### Table of electron affinity, minimum direct gap and surface energy relative to the bulk and H2 for films that contain silicon

This report covers 6 films that contain silicon. For each of them I calculated the electron affinity, minimum direct gap and surface energy relative to the bulk and H2 with r2SCAN in the unnamed code, and the table gives the values.

```
crystal,crystal structure,film,electron affinity (eV),minimum direct gap (eV),surface energy against bulk and H2 (J/m²)
Si2Sn(100),Imma,"8.1 Å, H-capped",3.7,0.92,0.1
Si2Ge3Sn(11-20),P3m1,"4.0 Å, H-capped",2.8,2.30,0.2
SiGe(110),zinc blende,"11.8 Å, H-capped",3.4,1.21,0.2
SiSn(010),Cm,"6.3 Å, H-capped",3.4,1.47,0.2
SiGe2Sn(100),Pmn2_1,"8.2 Å, H-capped",3.3,1.36,0.3
Si3Sn(010),Fmm2,"14.5 Å, H-capped",3.8,0.85,0.3
```

I see a general tendency for a larger minimum direct gap to go with a smaller electron affinity. I note an exception in SiSn(010) compared with SiGe2Sn(100): its minimum direct gap is larger (1.47 eV versus 1.36 eV), while its electron affinity is larger (3.4 eV versus 3.3 eV). The electron affinity ranges from 2.8 eV for Si2Ge3Sn(11-20) to 3.8 eV for Si3Sn(010).